Sheets that contain arsenic: electron affinity, minimum direct gap and ionisation energy

For this table we took 12 sheets that contain arsenic and ran HSE06@PBE calculations in GPAW 26.7.0 to get their electron affinity, minimum direct gap and ionisation energy. All the crystal structures had been relaxed beforehand with PBE+D3(BJ), and those were the structures the calculations used.

| crystal | form | electron affinity (eV) | minimum direct gap (eV) | ionisation energy (eV) |
|---|---|---|---|---|
| AsPO4 | single layer | 3.886 | 6.2 | 10.0 |
| BiAsN2F2 | 2 layers | 3.420 | 3.3 | 6.7 |
| SbAsI6 | 2 layers | 3.726 | 2.7 | 6.3 |
| AsPS3 | 2 layers | 3.560 | 3.1 | 6.3 |
| GeAsSe | 2 layers | 3.657 | 2.5 | 6.1 |
| CaAsTe3 | 3 layers | 4.629 | 1.2 | 5.8 |
| As4Se3S3 | single layer | 4.176 | 1.5 | 5.6 |
| As2Se3 | 3 layers | 3.791 | 1.8 | 5.5 |
| Bi2SbAsTe5Se | single layer | 4.268 | 1.2 | 5.2 |
| As2Te3 | 2 layers | 4.026 | 1.0 | 5.0 |
| SbAsTe2Se | single layer | 3.908 | 1.2 | 5.0 |
| Cd2AsI | single layer | 3.606 | 1.0 | 4.6 |

Among the 4 crystals that contain tellurium, the average minimum direct gap was 1.1 eV, against 2.8 eV among all the others. We saw ionisation energy follow minimum direct gap in the main, so that a larger minimum direct gap usually went with a higher ionisation energy. One exception was As2Se3 against CaAsTe3. As2Se3 had the larger minimum direct gap (1.8 eV against 1.2 eV), yet its ionisation energy was lower, 5.5 eV against 5.8 eV.